Here we look at 7 crystals with the rock-salt structure. For each one, the density, transverse speed of sound and mean nearest-neighbour distance were computed with TPSS, using VASP, and the results are collected in the table.

| crystal | density (g/cm³) | transverse speed of sound (km/s) | mean nearest-neighbour distance (Å) |
|---|---|---|---|
| NaCl | 2.12 | 2.550 | 2.841 |
| KI | 2.91 | 1.347 | 3.617 |
| NaBr | 3.15 | 1.891 | 3.006 |
| SnSe | 5.97 | 2.198 | 3.018 |
| SnTe | 6.27 | 2.102 | 3.194 |
| ZrN | 7.22 | 4.629 | 2.296 |
| HfN | 13.79 | 3.437 | 2.263 |

For transverse speed of sound, the table runs from 1.347 km/s for KI up to 4.629 km/s for ZrN. There is a tendency here, though not a strict law. A larger mean nearest-neighbour distance generally goes with a lower transverse speed of sound. Not every pair follows this rule. SnSe has a larger mean nearest-neighbour distance than NaBr (3.018 Å against 3.006 Å), yet its transverse speed of sound is higher: 2.198 km/s against 1.891 km/s.